The table below lists the minimum direct gaps of 8 crystals of space group Pm, as calculated with HSE06@PBE in GPAW 26.7.0. The structures on which these results rest had been relaxed with LDA beforehand. The column of mean atomic masses is derived from the formulas and not from the calculations.

<table>
<tr><th>crystal</th><th>minimum direct gap (eV)</th><th>mean atomic mass (u)</th></tr>
<tr><td>Na2H2SO</td><td>4.70</td><td>16.0</td></tr>
<tr><td>YAlGa2As4</td><td>1.47</td><td>69.4</td></tr>
<tr><td>SiGe5N8</td><td>4.12</td><td>35.9</td></tr>
<tr><td>BaCaZr2O6</td><td>5.44</td><td>45.6</td></tr>
<tr><td>YAlGa2P4</td><td>2.09</td><td>47.4</td></tr>
<tr><td>YAlGa2N4</td><td>3.44</td><td>38.9</td></tr>
<tr><td>Cd8Se3S5</td><td>1.78</td><td>81.0</td></tr>
<tr><td>MgCd2HgTe4</td><td>1.40</td><td>120.0</td></tr>
</table>

Of the crystals in the table, BaCaZr2O6 has the largest minimum direct gap, at 5.44 eV, and MgCd2HgTe4 the smallest, at 1.40 eV. On the whole, crystals with a larger minimum direct gap have a lower mean atomic mass. The tendency does not hold in every case. Compare BaCaZr2O6 and SiGe5N8: the former has the larger minimum direct gap (5.44 eV against 4.12 eV), but its mean atomic mass is higher (45.6 u against 35.9 u). The minimum direct gap decreases steadily along YAlGa2N4 3.44 eV, YAlGa2P4 2.09 eV, YAlGa2As4 1.47 eV, where one element is replaced by the next one down its group.